## Table of gap between filled and empty levels and maximum atomic spin moment: point defects in crystals that contain chlorine

The table below lists the gap between filled and empty levels and maximum atomic spin moment of 9 point defects in crystals that contain chlorine, as calculated with r2SCAN+rVV10 in VASP. The crystal structures had been relaxed beforehand with another method, PBE+D3(BJ).

| crystal | crystal structure | defect | gap between filled and empty levels (eV) | max. spin moment of an atom (μB) |
|---|---|---|---|---|
| MnCl2 | P4_2/nmc | Mn vacancy, cell of 23 atoms | 0.6 | 4.4 |
| CrAlCl2O2 | Pmm2 | 25% N | 0.1 | 2.6 |
| ZrHfCl8 | P2 | S-doped, cell of 30 atoms | 1.4 | 0.5 |
| MgCl2 | CdI2 type | Au-doped, cell of 27 atoms | 0.5 | 0.5 |
| ScCl3 | R-3 | Sc vacancy, +1.5% biaxial strain in the (0001) plane, cell of 31 atoms | 1.5 | 0.4 |
| HfNCl | R-3m | 25% O, +1.6% biaxial strain in the (0001) plane | 0.0 | 0.3 |
| HfCl4 | P2/c | Cl vacancy (2-fold site), cell of 29 atoms | 1.4 | 0.3 |
| Bi2BrClO2 | Imma | Pb-doped, cell of 24 atoms | 0.1 | 0.2 |
| AlCl3 | C2/m | Cl vacancy (site 2 of 2), +2.4% biaxial strain in the (001) plane, cell of 31 atoms | 1.5 | 0.1 |

There is no obvious connection here between maximum atomic spin moment and gap between filled and empty levels.